The density and volume per atom of crystals of space group P-4m2 that contain carbon

For this part of the work we calculated the density and volume per atom of 10 crystals of space group P-4m2 that contain carbon, using LDA as implemented in SIESTA, and the results are collected in the table below. The mean atomic mass depends only on the formula, so it is not an outcome of the calculations. As is usual for LDA, the volumes are expected to come out slightly too small, and the densities correspondingly slightly too high.

| crystal | mean atomic mass (u) | density (g/cm³) | volume per atom (Å³) |
|---|---|---|---|
| GeC3 | 27.2 | 5.311 | 8.49 |
| GePbC2 | 76.0 | 8.555 | 14.74 |
| SnPbC2 | 87.5 | 8.515 | 17.06 |
| MoSiC2 | 37.0 | 5.321 | 11.55 |
| GeSn2C | 80.5 | 6.198 | 21.57 |
| HfTaC2 | 95.9 | 11.156 | 14.27 |
| SiPbC2 | 64.8 | 7.896 | 13.63 |
| SiSnC2 | 42.7 | 5.545 | 12.79 |
| Si7C | 26.1 | 2.530 | 17.12 |
| HfSiC2 | 57.6 | 7.508 | 12.75 |

Of all the entries, HfTaC2 shows the highest density, namely 11.156 g/cm³, and Si7C the lowest, namely 2.530 g/cm³. There is a general tendency for the density to be higher where the mean atomic mass is higher, even if not every crystal follows it. Against this trend, GeSn2C combines a higher mean atomic mass than SiPbC2 (80.5 u versus 64.8 u) with a density that is lower (6.198 g/cm³ versus 7.896 g/cm³). In spite of its heavier atoms, GeSn2C is less dense than SiPbC2, and this is explained by the larger volume per atom of GeSn2C: 21.57 Å³, while that of SiPbC2 is 13.63 Å³. Because density equals mean atomic mass over volume per atom, this is sufficient to reverse the order set by the masses. On average, the density is 5.760 g/cm³ among the 5 crystals that contain silicon, compared with 7.947 g/cm³ among the rest of the table. The values SiPbC2 7.896 g/cm³, GePbC2 8.555 g/cm³, SnPbC2 8.515 g/cm³, where one element is replaced by the next one down its group, show no steady trend in the density.